# Mean nearest-neighbour distance, formation energy and density of states near the Fermi level for a set of crystals of space group Pmm2

Below are the mean nearest-neighbour distance, formation energy and density of states near the Fermi level for 8 crystals of space group Pmm2, calculated with r2SCAN as implemented in VASP 6.6.1.

```
crystal      mean nearest-neighbour distance (Å)  formation energy (eV/atom)  DOS within 0.2 eV of the Fermi level (states/eV per atom)
Au5PdSn2                                  2.8754                     −0.0973                                                        0.3
Ti3NbSi4                                  2.6648                     −0.4294                                                        0.4
Ti3MoSi2Ge2                               2.6353                     −0.3676                                                        0.5
Al2Ni3Cu3                                 2.5093                     −0.3141                                                        0.5
AlGa3Sb3N                                 2.4166                     −0.0775                                                        0.1
NbMoSiC                                   2.3124                     −0.0848                                                        0.5
TaWSiC                                    2.3110                     −0.0293                                                        0.4
AlGa3SbN3                                 2.0226                     −0.5346                                                        0.2
```

In this table the mean nearest-neighbour distance and the formation energy show no clear relation to each other.